Results: minimum direct gap and mean nearest-neighbour distance for crystals of two elements

I ran RPBE calculations in ABINIT 10.8.3 for 8 crystals of two elements and collected their minimum direct gap and mean nearest-neighbour distance in the table below. The mean atomic mass in the table is not a calculated result. It follows from the formula.

| crystal | minimum direct gap (eV) | mean nearest-neighbour distance (Å) | mean atomic mass (u) |
|---|---|---|---|
| BaTe (rock salt) | 2.162 | 3.5909 | 132 |
| Li2Te (antifluorite) | 3.124 | 2.8588 | 47 |
| BaO (rock salt) | 2.326 | 2.8266 | 77 |
| InP (wurtzite) | 0.456 | 2.6030 | 73 |
| CdS (zinc blende) | 1.115 | 2.6014 | 72 |
| AlP (zinc blende) | 3.079 | 2.3994 | 29 |
| SiO2 (rutile) | 5.034 | 1.7741 | 20 |
| SiO2 (P6_222) | 5.978 | 1.6249 | 20 |

Of all entries, BaTe comes out with the largest mean nearest-neighbour distance (3.5909 Å). The smallest mean nearest-neighbour distance is that of SiO2 (P6_222), at 1.6249 Å. Sorting by mean nearest-neighbour distance roughly sorts by mean atomic mass too, since larger mean nearest-neighbour distances tend to come with higher mean atomic masses. One pair that does not fit is Li2Te (mean nearest-neighbour distance 2.8588 Å, mean atomic mass 47 u) and InP (mean nearest-neighbour distance 2.6030 Å, mean atomic mass 73 u). The mean nearest-neighbour distance of Li2Te is larger, and still its mean atomic mass is lower.